## Calculated change in volume per atom and distance to the site's neighbours of point defects in crystals that contain antimony

Calculated values of the change in volume per atom and distance to the site's neighbours are reported here for 13 point defects in crystals that contain antimony. All calculations used PBEsol as implemented in VASP.

```json
[
  {"crystal": "GaIn2Sb2As", "crystal structure": "P3m1", "defect": "25% Pb", "change in volume (%)": 3.10, "mean distance to neighbours (Å)": 2.953},
  {"crystal": "AlBSb2", "crystal structure": "P-4m2", "defect": "Si-doped, cell of 32 atoms", "change in volume (%)": 2.82, "mean distance to neighbours (Å)": 2.656},
  {"crystal": "CoSb3", "crystal structure": "Im-3", "defect": "Ru-doped, cell of 32 atoms", "change in volume (%)": 1.32, "mean distance to neighbours (Å)": 2.572},
  {"crystal": "Al2Ga2SbAs3", "crystal structure": "Pmm2", "defect": "Se-doped, cell of 32 atoms", "change in volume (%)": -0.43, "mean distance to neighbours (Å)": 2.569},
  {"crystal": "In4SbAs3", "crystal structure": "R3m", "defect": "6.25% Cd", "change in volume (%)": -0.51, "mean distance to neighbours (Å)": 2.706},
  {"crystal": "LiLaSb2", "crystal structure": "P4/nmm", "defect": "Ca-doped, cell of 32 atoms", "change in volume (%)": -0.66, "mean distance to neighbours (Å)": 3.390},
  {"crystal": "AlIn2Sb2As", "crystal structure": "P3m1", "defect": "12.5% Cd", "change in volume (%)": -0.68, "mean distance to neighbours (Å)": 2.679},
  {"crystal": "AlGa2In3Sb6", "crystal structure": "Cm", "defect": "Hg-doped, cell of 24 atoms", "change in volume (%)": -0.70, "mean distance to neighbours (Å)": 2.766},
  {"crystal": "AlGa2InSb3P", "crystal structure": "Pm", "defect": "Zn-doped, cell of 32 atoms", "change in volume (%)": -0.78, "mean distance to neighbours (Å)": 2.558},
  {"crystal": "AlGa4Sb5", "crystal structure": "R3m", "defect": "Ge-doped, cell of 30 atoms", "change in volume (%)": -1.57, "mean distance to neighbours (Å)": 2.457},
  {"crystal": "Al2Ga4SbAs5", "crystal structure": "P3m1", "defect": "25% Be", "change in volume (%)": -2.45, "mean distance to neighbours (Å)": 2.343},
  {"crystal": "GaAlSb2", "crystal structure": "Cm", "defect": "12.5% Si", "change in volume (%)": -3.25, "mean distance to neighbours (Å)": 2.447},
  {"crystal": "B3Sb2As", "crystal structure": "P3m1", "defect": "25% C", "change in volume (%)": -10.02, "mean distance to neighbours (Å)": 2.027}
]
```

Among the crystals listed, Ca-doped LiLaSb2 has the largest distance to the site's neighbours (3.390 Å) and B3Sb2As with 25% C the smallest (2.027 Å). In general, the change in volume per atom is larger where the distance to the site's neighbours is larger, although the trend is not strict. The tendency does not hold for Ca-doped LiLaSb2 compared with Si-doped AlBSb2. Although the distance to the site's neighbours of Ca-doped LiLaSb2 is larger, 3.390 Å as opposed to 2.656 Å, its change in volume per atom of -0.66 % is smaller than the 2.82 % of Si-doped AlBSb2.